For this exercise we took 12 films with (001) faces and calculated their density of states near the Fermi level, work function and mean nearest-neighbour distance with PBE, using VASP 6.6.1. The results are in the table.

| crystal | crystal structure | film | DOS within 0.2 eV of the Fermi level (states/eV per atom) | work function (eV) | mean nearest-neighbour distance (Å) |
|---|---|---|---|---|---|
| HfTaAlC3(001) | – | 10 Å, Al at the surface | 0.54 | 5.11 | 2.169 |
| CoMo2S4(001) | C2/m | 5.4 Å | 0.95 | 5.08 | 2.234 |
| Co2Ni2PdPt(001) | – | 13 Å, Pd at the surface | 1.28 | 4.72 | 2.518 |
| Ni2SiGe(001) | P2_1 | 9.4 Å | 0.33 | 4.50 | 2.312 |
| RhGe(001) | – | 10 Å, Ge at the surface | 0.56 | 4.48 | 2.468 |
| NiMo(001) | – | 11 Å, Mo at the surface | 1.58 | 4.22 | 2.514 |
| W(001) | – | 14 Å, W at the surface | 0.77 | 4.14 | 2.707 |
| HfSi(001) | Pnma | 10.5 Å | 0.62 | 4.04 | 2.565 |
| Nb2W4Mo3(001) | – | 14 Å, Nb at the surface | 0.91 | 3.90 | 2.725 |
| AlNi(001) | Pmmn | 10.2 Å | 0.58 | 3.83 | 2.444 |
| Ta(001) | bcc | 10.0 Å | 0.86 | 3.80 | 2.796 |
| Na(001) | Pm-3n | 7.5 Å | 0.43 | 2.58 | 3.380 |

Next we compared the work function with the mean nearest-neighbour distance. Crystals with a larger work function mostly had a smaller mean nearest-neighbour distance, though not in every case. Not all crystals followed this. Compared with AlNi(001), Co2Ni2PdPt(001) had a larger work function, 4.72 eV against 3.83 eV, and still a larger mean nearest-neighbour distance, 2.518 Å against 2.444 Å. The largest work function in the table belonged to HfTaAlC3(001), with 5.11 eV, and the smallest to Na(001), with 2.58 eV.